For 8 crystals of space group P4mm that contain nitrogen, the minimum optical phonon frequency, formation energy, density of states near the Fermi level and lattice parameter a were calculated with PBEsol using the unnamed plane-wave code, and the results are collected below.

| crystal | min. optical phonon at Γ (cm⁻¹) | formation energy (eV/atom) | DOS within 0.2 eV of the Fermi level (states/eV per atom) | a (Å) |
|---|---|---|---|---|
| Hf2TaWN2 | 69.52 | -0.551 | 0.827 | 3.0082 |
| Ti2TaWN2 | 77.96 | -0.647 | 0.808 | 3.0450 |
| Zr2TaWN2 | 65.97 | -0.572 | 0.797 | 3.0155 |
| HfTi2RuN4 | -99.85 | -1.278 | 0.527 | 3.0610 |
| Nb2Cr2CN | 151.17 | -0.637 | 0.428 | 3.0386 |
| ZrTaNb2N4 | 67.33 | -1.328 | 0.409 | 3.1067 |
| Ti2Nb2CN3 | 150.39 | -1.385 | 0.406 | 3.0596 |
| HfTi3CN3 | 137.28 | -1.668 | 0.347 | 3.0525 |

The lattice parameter a is largest for ZrTaNb2N4, at 3.1067 Å, and smallest for Hf2TaWN2, at 3.0082 Å. Crystals with a higher formation energy tend to have a smaller lattice parameter a.

The trend does not hold for HfTi2RuN4 and HfTi3CN3, among others: HfTi2RuN4 has the higher formation energy of the two (-1.278 eV/atom against -1.668 eV/atom) but a larger lattice parameter a (3.0610 Å against 3.0525 Å). Along Ti2TaWN2 3.0450 Å, Zr2TaWN2 3.0155 Å, Hf2TaWN2 3.0082 Å, where one element moves down its group, each step brings a drop in lattice parameter a. A mean lattice parameter a of 3.0229 Å holds for the 3 crystals that contain tungsten, compared with 3.0637 Å for the remaining ones. Negative entries in the phonon table denote imaginary frequencies. Such modes indicate that the structure is not stable in this form. The calculations say nothing about whether every one of these crystals can be made. Some are purely hypothetical.